The following table gives calculated density and lattice parameter c for 13 crystals of space group P4/mmm that contain carbon. The calculations used LAK and were carried out in VASP.

```
crystal  density (g/cm³)  c (Å)
HfTaC2              13.4   4.56
TaNbCN              11.0   4.51
TaNbC2              10.8   4.50
ZrTaC2              10.1   4.60
TiTaCN              10.0   4.39
TiTaC2               9.6   4.43
ZrHfC2               9.4   4.70
HfTiCN               9.4   4.52
Nb2CN                7.8   4.48
TiNbCN               6.4   4.42
TiVCN                5.4   4.29
TiCrCN               5.3   4.27
Ti2CN                5.0   4.32
```

The highest density in the table belongs to HfTaC2, and the lowest density belongs to Ti2CN. The table shows a positive tendency between lattice parameter c and density. A larger lattice parameter c mostly comes with a higher density. A counterexample: ZrHfC2 (lattice parameter c 4.70 Å, density 9.4 g/cm³) and TaNbC2 (lattice parameter c 4.50 Å, density 10.8 g/cm³). The lattice parameter c of ZrHfC2 is larger, yet its density is lower.